Calculations with GPAW 26.7.0 at the PBEsol level yielded the band gaps reported below for 10 crystals of space group C2/m. Structural relaxation preceded these calculations and was done with PBE. Unlike the other columns, the mean atomic mass was obtained from the formula rather than from the calculations.

| crystal | mean atomic mass (u) | band gap (eV) |
|---|---|---|
| Na3Ag2Cl5 | 46 | 2.3 |
| Ti3SiO8 | 25 | 1.4 |
| Sc3AlGa2N6 | 32 | 1.2 |
| ZrSiGe4N8 | 37 | 0.7 |
| Sc5GaN6 | 32 | 0.3 |
| NiPd | 83 | 0.0 |
| Sn2Te2SeS | 101 | 0.0 |
| Al5Co2Pt3 | 84 | 0.0 |
| LaYRu4Sb4 | 112 | 0.0 |
| HfTi2N3 | 53 | 0.0 |

A smaller band gap is mostly found in crystals whose mean atomic mass is higher. Not all pairs follow the trend. For Na3Ag2Cl5, the mean atomic mass is higher than for Sc5GaN6 (46 u against 32 u), while the band gap of Na3Ag2Cl5 (2.3 eV) is larger than that of Sc5GaN6 (0.3 eV). Compared with measured values, the band gaps from PBEsol are usually smaller. The present calculations say nothing about whether all of these crystals can be made, and some have so far been described only on paper.